## Calculated electron affinity and band gap of films that contain indium

The table below lists the electron affinity and band gap of 11 films that contain indium, all calculated with r2SCAN in GPAW. Before the calculations reported here, each structure was relaxed with PBE.

| crystal | crystal structure | film | electron affinity (eV) | band gap (eV) |
|---|---|---|---|---|
| AlIn4As5(010) | Cm | 8.6 Å | 3.984 | 1.28 |
| CuInS2(110) | I-42d | 9.9 Å | 4.433 | 0.79 |
| AlGaInAs3(010) | Imm2 | 10.4 Å | 4.147 | 1.09 |
| InCuTe2(110) | I-42d | 4.5 Å | 3.834 | 1.12 |
| In2SbP(110) | – | 8 Å, Sb at the surface | 3.638 | 0.86 |
| In2Se3(0001) | R-3c | 12.6 Å | 5.958 | 0.57 |
| In3AsP2(100) | I-4m2 | 8.5 Å | 4.008 | 1.32 |
| In2SbAs(11-20) | R3m | 4.5 Å | 3.670 | 1.52 |
| In4SbAsP2(010) | Cm | 10.9 Å | 4.121 | 1.01 |
| CsInI2(10-10) | P-3m1 | 9.0 Å | 2.402 | 2.98 |
| Al2Ga2InAs5(010) | Cm | 8.2 Å | 3.939 | 1.47 |

Crystals with a larger electron affinity mostly show a smaller band gap, although not every pair need follow this. One departure concerns In3AsP2(100) and In2SbP(110). With 4.008 eV, In3AsP2(100) has a larger electron affinity than In2SbP(110) with 3.638 eV, but its band gap is larger: 1.32 eV compared with 0.86 eV.